The table below lists the calculated work function and surface energy of 8 films with (100) faces, obtained with LDA in VASP 6.6.1.

| crystal | crystal structure | film | work function (eV) | surface energy (J/m²) |
|---|---|---|---|---|
| Ca2Au2Pb(100) | P4/mbm | 11.7 Å | 3.169 | 0.98 |
| MgAl2InSi2(100) | Pmn2_1 | 7.9 Å | 4.327 | 0.88 |
| TaNbSb2(100) | Imm2 | 7.3 Å | 4.649 | 2.03 |
| NiAs2(100) | Pnnm | 7.0 Å | 5.067 | 1.65 |
| LaAuSb2(100) | P4/nmm | 6.6 Å | 4.187 | 0.98 |
| Al4CuRh(100) | I422 | 8.9 Å | 4.434 | 1.77 |
| Ga3Ru(100) | P4_2/mnm | 16.0 Å | 4.467 | 2.19 |
| CoAuPb4(100) | I422 | 13.8 Å | 3.979 | 0.45 |

At one end of the range sits Ga3Ru(100), with a surface energy of 2.19 J/m². At the other end is CoAuPb4(100), with 0.45 J/m². Broadly, crystals with a higher surface energy also tend to have a larger work function. Ga3Ru(100) does not fit this tendency: its surface energy is higher than that of NiAs2(100) (2.19 J/m² against 1.65 J/m²), yet its work function is smaller (4.467 eV against 5.067 eV). Of the crystals in the table, 3 contain gold. Their mean surface energy is 0.80 J/m², against 1.70 J/m² for the others.